**Results for crystals that contain nitrogen: density and mean nearest-neighbour distance**

Below: density and mean nearest-neighbour distance for 13 crystals that contain nitrogen, as calculated with PBEsol in VASP. Unlike the other columns, the mean atomic mass followed directly from the formula.

```
crystal,structure,mean atomic mass (u),density (g/cm³),mean nearest-neighbour distance (Å)
Ta3GeN,Cmcm,126,14.8,2.25
RuWN2,Cc,78,12.5,2.03
ZnWN2,P6_3/mmc,69,11.8,2.13
Pt2BiN3,P2_1,107,11.7,1.80
TaNb2N3,P2_1/m,68,10.8,2.18
ZrMoN2,P-6,54,7.8,2.11
ZrGe2N4,R3m,42,6.1,1.97
In7P6N,Imm2,72,5.0,2.43
Si3Ge3N8,R3,30,4.7,1.77
Al4Sb3N,P-4m2,61,4.5,2.42
InB2N3,C2/m,30,4.2,1.56
Ca2InN,Cmcm,52,4.1,2.50
Sc3AlN4,Amm2,27,3.3,1.99
```

At the top of the range for density stood Ta3GeN with 14.8 g/cm³, and at the bottom stood Sc3AlN4 with 3.3 g/cm³. The table showed a tendency for the mean atomic mass to be higher in crystals whose density was higher. ZrGe2N4 and Al4Sb3N were one exception. Although ZrGe2N4 had the higher density (6.1 g/cm³, against 4.5 g/cm³ for Al4Sb3N), its mean atomic mass of 42 u was lower than the 61 u of Al4Sb3N. Why Al4Sb3N was less dense than ZrGe2N4 despite heavier atoms: each atom took up more room (22.72 Å³ against 11.34 Å³). With density equal to mean atomic mass over volume per atom, this was the full explanation. Another exception was found for Si3Ge3N8 and Ca2InN. Si3Ge3N8 showed a higher density than Ca2InN, 4.7 g/cm³ against 4.1 g/cm³, while its mean atomic mass was lower, 30 u against 52 u. Ca2InN had heavier atoms than Si3Ge3N8 and was still less dense. This followed entirely from the larger volume per atom, 21.37 Å³ compared with 10.43 Å³, since density is mean atomic mass over volume per atom. The mean density was 4.4 g/cm³ among the 3 crystals that contain indium and 8.8 g/cm³ among the rest.